For 9 crystals that contain phosphorus, the table gives the density of states near the Fermi level, c-axis Drude plasma energy and c-axis product of resistivity and mean free path as we calculate them with PBE, using VASP 6.6.1. Unlike the other columns, the mean atomic mass follows directly from the formula.

| crystal | mean atomic mass (u) | DOS within 0.2 eV of the Fermi level (states/eV per atom) | c-axis Drude plasma energy (eV) | c-axis product of resistivity and mean free path (×10⁻¹⁶ Ω m²) |
|---|---|---|---|---|
| TaNbP2 (R-3m) | 84.0 | 0.7 | 7.7 | 6.1 |
| SrCo2P2 (I4/mmm) | 53.5 | 0.7 | 3.0 | 23.5 |
| VP (NiAs type) | 41.0 | 0.6 | 3.5 | 12.8 |
| TaMnMoP3 (R3) | 70.8 | 0.6 | 4.1 | 10.9 |
| CaCo2P2 (I4/mmm) | 44.0 | 0.5 | 4.5 | 11.6 |
| LaNi2P2 (I4/mmm) | 63.6 | 0.4 | 4.3 | 12.9 |
| YRu2P2 (I4/mmm) | 70.6 | 0.4 | 5.1 | 11.7 |
| YNi2P2 (I4/mmm) | 53.6 | 0.3 | 4.4 | 12.9 |
| NbP (WC type) | 61.9 | 0.3 | 2.6 | 32.9 |

As a tendency, the table pairs a higher c-axis Drude plasma energy with a smaller c-axis product of resistivity and mean free path. The tendency does not hold for YRu2P2 and TaMnMoP3. Although YRu2P2 has the higher c-axis Drude plasma energy of the two, 5.1 eV against 4.1 eV, its c-axis product of resistivity and mean free path of 11.7 ×10⁻¹⁶ Ω m² is larger than the 10.9 ×10⁻¹⁶ Ω m² of TaMnMoP3. The c-axis product of resistivity and mean free path ranges from 6.1 ×10⁻¹⁶ Ω m² for TaNbP2 to 32.9 ×10⁻¹⁶ Ω m² for NbP.